This table holds calculated mean nearest-neighbour distance and formation energy for 10 crystals that contain selenium. I ran the calculations in MACE 0.3.16 at the MACE-MPA-0 level.

| crystal | mean nearest-neighbour distance (Å) | formation energy (eV/atom) |
|---|---|---|
| Ba4GeTe4Se (R3m) | 3.3516 | -1.432 |
| ScInSe3 (Cm) | 2.6653 | -1.058 |
| Na2SeO (P4/mmm) | 2.5587 | -0.893 |
| Mg2Mn4SeS5 (P3m1) | 2.4613 | -0.809 |
| Zn4Te2SeS (Pmm2) | 2.4936 | -0.589 |
| Cd2Sn2TeSe2S (Pmm2) | 2.8906 | -0.414 |
| AlInSe2 (P4/mmm) | 2.8571 | -0.390 |
| PbSe2 (I4/mcm) | 2.6768 | -0.338 |
| Sn5Te4Se (I4/mmm) | 3.1190 | -0.324 |
| Zn2Fe6SeC (P4/mmm) | 2.1325 | 0.504 |

Knowing the formation energy of a crystal in this table tells little about its mean nearest-neighbour distance. In this table the highest formation energy belongs to Zn2Fe6SeC, with 0.504 eV/atom, and the lowest formation energy to Ba4GeTe4Se, with -1.432 eV/atom. Whether all of these crystals can actually be made is not settled by calculations like these, and some exist only on paper.